The following table summarises the ionisation energy, electron affinity and band gap obtained so far for 9 films that contain yttrium. Every value comes from a calculation with PBE, run in CP2K. The structures used here were relaxed beforehand with PBEsol.

```
crystal        crystal structure    film  ionisation energy (eV)  electron affinity (eV)  band gap (eV)
Y3AlN4(11-20)               R-3m   5.0 Å                     3.1                    2.80          0.256
YSc3InN5(110)               I4mm   6.9 Å                     3.5                    2.63          0.892
YSc2InN4(100)              I-4m2   9.3 Å                     3.7                    2.70          1.019
YAl2N3(110)               Cmc2_1  15.0 Å                     3.7                    1.50          2.196
YNbO4(001)                  P2_1  15.8 Å                     3.5                    0.90          2.610
LaY3O6(010)                   Cm   7.3 Å                     4.0                    1.29          2.679
LaYO3(11-20)                P3m1   3.8 Å                     4.3                    1.42          2.899
YTaO4(100)                  P2_1   5.1 Å                     6.8                    3.77          3.010
Y2HfGeO7(010)                 Cm   9.3 Å                     5.8                    2.02          3.730
```

Of all the entries, YTaO4(100) shows the largest electron affinity, namely 3.77 eV, and YNbO4(001) the smallest, namely 0.90 eV. Within this set, the band gap does not follow the electron affinity in any recognisable way.